Listed below are 9 crystals of space group Pnnm, each with its shear modulus and lattice parameter a as calculated with MACE-MPA-0 in MACE.

| crystal | shear modulus (GPa) | a (Å) |
|---|---|---|
| Co2C | 64.30 | 4.500 |
| MgNb2S4 | 56.23 | 5.774 |
| MgSi2B2 | 49.52 | 5.617 |
| CoNiSn2 | 41.81 | 5.168 |
| CoPdSn2 | 31.77 | 5.501 |
| Mg3B2S6 | 26.85 | 5.655 |
| CuPdSn2 | 25.39 | 5.289 |
| LaAuS2 | 14.85 | 6.400 |
| InSe | 11.47 | 4.955 |

Across these crystals, the lattice parameter a does not follow the shear modulus in any evident way. Across the table, the shear modulus is highest for Co2C (64.30 GPa) and lowest for InSe (11.47 GPa).